To get a feel for how such data can be read, we start from a table of 6 crystals of space group P-3m1 that contain carbon. Their minimum direct gaps were calculated with PBE in SIESTA 5.4.2. The mean atomic mass is listed only for comparison, since it can be found from the formula without any calculation. It is worth remembering that such calculations say nothing about whether each of these crystals can be produced, and a few of them exist only on paper.

```
crystal,mean atomic mass (u),minimum direct gap (eV)
Cs4CuRhC4,74.61,1.00
Cs4AuRhC4,87.96,0.92
SiCO4,17.35,1.57
K2PtC2,59.46,1.01
Cs4AgRhC4,79.05,1.04
LiCuB2C2,19.35,1.12
```

If we sort the table by minimum direct gap, SiCO4 comes out on top with 1.57 eV, and Cs4AuRhC4 sits at the bottom with 0.92 eV. As a rule of thumb for this table, a larger minimum direct gap mostly comes with a lower mean atomic mass, even if not every pair of crystals follows it. An exception can be found in Cs4AgRhC4 and Cs4CuRhC4. With 1.04 eV, Cs4AgRhC4 has a larger minimum direct gap than Cs4CuRhC4 with 1.00 eV, yet its mean atomic mass (79.05 u) is higher than the mean atomic mass of Cs4CuRhC4 (74.61 u). The series Cs4CuRhC4 1.00 eV, Cs4AgRhC4 1.04 eV, Cs4AuRhC4 0.92 eV replaces one element by the next one down its group, but the minimum direct gap does not change in one direction throughout. Averaged over the 3 crystals that contain caesium, the minimum direct gap is 0.99 eV. For all the other crystals, the average is 1.23 eV.